The table lists band gap and mean nearest-neighbour distance for 10 films that contain selenium. All values were calculated with r2SCAN in GPAW.

\begin{tabular}{lrrrr}
\hline
crystal & crystal structure & film & band gap (eV) & mean nearest-neighbour distance (Å) \\
\hline
BaSe(001) & rock salt & 6.7 Å & 2.53 & 3.2195 \\
ZnCd2TeSe2(11-20) & P3m1 & 8.8 Å & 1.84 & 2.5385 \\
CdPbSeS(11-20) & P3m1 & 4.1 Å & 1.08 & 2.6956 \\
InAgSe2(11-20) & P3m1 & 8.6 Å & 1.07 & 2.5621 \\
SnSe(001) & rock salt & 12.0 Å & 0.90 & 2.7115 \\
SnPb2Te2Se(11-20) & P-3m1 & 6.6 Å & 0.00 & 3.0349 \\
Pd4Se(001) & P-42\_1c & 8.5 Å & 0.00 & 2.4601 \\
TeSe2(001) & – & 10 Å, Se at the surface & 0.00 & 2.7517 \\
NiSe(10-10) & NiAs type & 9.5 Å & 0.00 & 2.4515 \\
HfSe(11-20) & WC type & 3.5 Å & 0.00 & 2.7140 \\
\hline
\end{tabular}

Knowing the mean nearest-neighbour distance of a crystal here says little about its band gap.